# Calculated effective electron mass, effective hole mass and band gap of crystals that contain arsenic

I calculated the effective electron mass, effective hole mass and band gap of 9 crystals that contain arsenic with PBE+D3(BJ), using VASP, and put the results in the table below. The crystal structures come from a prior PBE relaxation.

| crystal | structure | electron mass (mₑ) | hole mass (mₑ) | band gap (eV) |
|---|---|---|---|---|
| Al5Sb2As2P | Cm | 0.36 | 0.3 | 0.99 |
| Al4AsP3 | R3m | 0.33 | 0.3 | 1.34 |
| Mg2Ge2AsP3 | C2 | 0.14 | 0.2 | 1.31 |
| AlInBAs2P | C222_1 | 0.13 | 0.2 | 0.50 |
| Al3SbAs2 | Pm | 0.12 | 0.2 | 0.89 |
| MgGeAsP | I2_12_12_1 | 0.11 | 0.2 | 1.05 |
| Mg2Ge2As3P | C2 | 0.08 | 0.2 | 0.78 |
| Al3In2As5 | C2 | 0.06 | 0.2 | 0.81 |
| Al2Ga2InAs5 | Cm | 0.04 | 0.1 | 0.48 |

Of all the entries, Al4AsP3 comes out with the largest band gap (1.34 eV), while the smallest band gap belongs to Al2Ga2InAs5 (0.48 eV). The effective hole mass and the band gap follow each other fairly well: a larger effective hole mass mostly means a larger band gap, with some exceptions. I'd point to Al5Sb2As2P and Mg2Ge2AsP3 as one exception. The effective hole mass is 0.3 mₑ for Al5Sb2As2P and 0.2 mₑ for Mg2Ge2AsP3, while the band gap is 0.99 eV for Al5Sb2As2P and 1.31 eV for Mg2Ge2AsP3, so the band gap of Al5Sb2As2P is smaller despite its larger effective hole mass. Averaged over the 3 crystals that contain indium, the band gap is 0.60 eV. For the rest it is 1.06 eV.

PBE+D3(BJ) usually gives smaller band gaps than experiment.